Calculated effective electron mass, mean nearest-neighbour distance and density of crystals of four elements

The following table gives the effective electron mass, mean nearest-neighbour distance and density of 11 crystals of four elements. Every value in it was calculated with r2SCAN in VASP 6.6.1.

| crystal | electron mass (mₑ) | mean nearest-neighbour distance (Å) | density (g/cm³) |
|---|---|---|---|
| KNaTa2O6 (R3) | 3.1 | 2.05 | 6.1 |
| KNaNiF6 (F-43m) | 2.1 | 2.00 | 3.3 |
| ZrTeH2O6 (R-3) | 1.0 | 1.56 | 5.7 |
| ZrHf2TiO8 (C222) | 1.0 | 2.01 | 6.5 |
| La2ScAlO6 (C2/m) | 0.9 | 2.02 | 6.1 |
| BaCa3Zr4O12 (P-42m) | 0.9 | 2.18 | 5.0 |
| BaSr2Ti3O9 (Cmmm) | 0.6 | 2.12 | 5.4 |
| NaAsBrN (R3m) | 0.5 | 2.43 | 4.6 |
| Li2AlGaSe4 (Pc) | 0.3 | 2.44 | 3.8 |
| Cs2NbSbO6 (Fm-3m) | 0.3 | 2.22 | 6.9 |
| Hg2Pb4SeS5 (P3m1) | 0.1 | 2.71 | 6.3 |

At one end of the range in effective electron mass stands KNaTa2O6 with 3.1 mₑ, at the other Hg2Pb4SeS5 with 0.1 mₑ. Where the mean nearest-neighbour distance is larger, the effective electron mass is mostly smaller. I would point to KNaTa2O6 and ZrTeH2O6 as a case that goes against this. Although KNaTa2O6 has the larger mean nearest-neighbour distance (2.05 Å, compared with 1.56 Å), its effective electron mass (3.1 mₑ) is larger than that of ZrTeH2O6 (1.0 mₑ). Among the 3 crystals that contain sodium, the effective electron mass averages 1.9 mₑ. Among the others it averages 0.6 mₑ.